**Outward shift of the neighbours and maximum shift of a host atom for a set of point defects in crystals that contain silicon**

Each row holds one of 11 point defects in crystals that contain silicon, together with its outward shift of the neighbours and maximum shift of a host atom. The values come from Tersoff calculations run in LAMMPS.

| crystal | crystal structure | defect | mean outward shift of neighbours (Å) | max. shift of a host atom (Å) |
|---|---|---|---|---|
| Si11Ge | Pmm2 | Si vacancy (site 6 of 7), cell of 23 atoms | 0.237 | 0.266 |
| Si3C | P3m1 | C vacancy (site 1 of 2), cell of 31 atoms | 0.170 | 0.495 |
| Si5Ge3 | Cm | Si vacancy (site 4 of 5), cell of 31 atoms | 0.147 | 0.208 |
| SiGe | Imm2 | Si vacancy (site 3 of 5), cell of 29 atoms | 0.142 | 0.145 |
| SiGe11 | Cm | Ge vacancy (site 5 of 11), cell of 23 atoms | 0.127 | 0.169 |
| Si3Ge5 | P3m1 | Ge-on-Si antisite (site 2 of 3), cell of 32 atoms | 0.031 | 0.035 |
| SiC | P3m1 | Si vacancy (site 5 of 5), cell of 39 atoms | 0.005 | 0.005 |
| SiGe3 | P6_3mc | Si-on-Ge antisite (next to 1 Ge and 3 Si), cell of 32 atoms | -0.030 | 0.035 |
| Si2Ge | C2/m | Si-on-Ge antisite (next to 1 Ge and 3 Si), cell of 24 atoms | -0.031 | 0.035 |
| Si5Ge | P2/m | Si-on-Ge antisite, cell of 24 atoms | -0.031 | 0.036 |
| Si3Ge | P3m1 | Si-on-Ge antisite, cell of 36 atoms | -0.034 | 0.035 |

Crystals with a larger maximum shift of a host atom mostly have a larger outward shift of the neighbours as well, though the rule does not hold for every pair. For the Si-on-Ge antisite in Si2Ge and the Si vacancy in SiC the tendency is reversed: maximum shift of a host atom 0.035 Å against 0.005 Å, outward shift of the neighbours -0.031 Å against 0.005 Å, so the Si-on-Ge antisite in Si2Ge has the larger maximum shift of a host atom but the smaller outward shift of the neighbours. With a maximum shift of a host atom of 0.036 Å against 0.035 Å for the Ge-on-Si antisite in Si3Ge5, the Si-on-Ge antisite in Si5Ge has the larger maximum shift of a host atom of the two. Here too the tendency fails, since the outward shift of the neighbours of the Si-on-Ge antisite in Si5Ge (-0.031 Å) is smaller than that of the Ge-on-Si antisite in Si3Ge5 (0.031 Å).